## Net spin moment per atom and volume per atom across crystals that contain selenium

For 10 crystals that contain selenium I calculated the net spin moment per atom and volume per atom with rev-vdW-DF2, using VASP 6.6.1, and collected the results in the table below.

\begin{tabular}{lrr}
\hline
crystal & net moment per atom (μB) & volume per atom (Å³) \\
\hline
Mg2Mn2Te2SeS (P4mm) & 1.191 & 21.962 \\
MnSeO4 (Cmcm) & 0.832 & 13.094 \\
MnBi2Te2Se2 (R3m) & 0.714 & 28.722 \\
NbCrSe2S2 (P2/m) & 0.408 & 19.539 \\
VPt2Te3Se3 (P3m1) & 0.169 & 23.083 \\
HfVSe2S2 (P-3m1) & 0.162 & 21.050 \\
NbVSe4 (P-6m2) & 0.146 & 20.530 \\
V2Mo2Se7S (P3m1) & 0.135 & 19.904 \\
V2W2Te5Se3 (P3m1) & 0.135 & 23.333 \\
Ti2VMoSe8 (P2/m) & 0.050 & 20.579 \\
\hline
\end{tabular}

The largest net spin moment per atom in the table belongs to Mg2Mn2Te2SeS (1.191 μB). The smallest belongs to Ti2VMoSe8 (0.050 μB). For these crystals, knowing the net spin moment per atom doesn't tell you much about the volume per atom.